A computational survey of surface energy and density of states near the Fermi level in films with (100) faces that contain selenium

The table below summarises the surface energy and density of states near the Fermi level of 8 films with (100) faces that contain selenium. All values were obtained from r2SCAN calculations performed in VASP.

| crystal | crystal structure | film | surface energy (J/m²) | DOS within 0.2 eV of the Fermi level (states/eV per atom) |
|---|---|---|---|---|
| Cd5Se4S(100) | Immm | 5.9 Å | 0.7 | 0.28 |
| Cu3SbSe4(100) | I-42m | 5.6 Å | 0.6 | 0.46 |
| Cd2TeSe(100) | P4/nmm | 6.3 Å | 0.5 | 0.29 |
| ThBiSe(100) | P4/nmm | 10.8 Å | 0.5 | 0.47 |
| KNi2Se2(100) | I4/mmm | 5.8 Å | 0.5 | 1.07 |
| Cu2GeSe3(100) | Imm2 | 6.0 Å | 0.4 | 0.42 |
| TaNbSe8(100) | P422 | 11.8 Å | 0.1 | 0.40 |
| TlAuSe2(100) | I-4m2 | 9.2 Å | 0.0 | 0.37 |

Across the table, the density of states near the Fermi level spans from 0.28 states/eV per atom in Cd5Se4S(100) up to 1.07 states/eV per atom in KNi2Se2(100). The surface energy and the density of states near the Fermi level do not appear to be related in any systematic way here.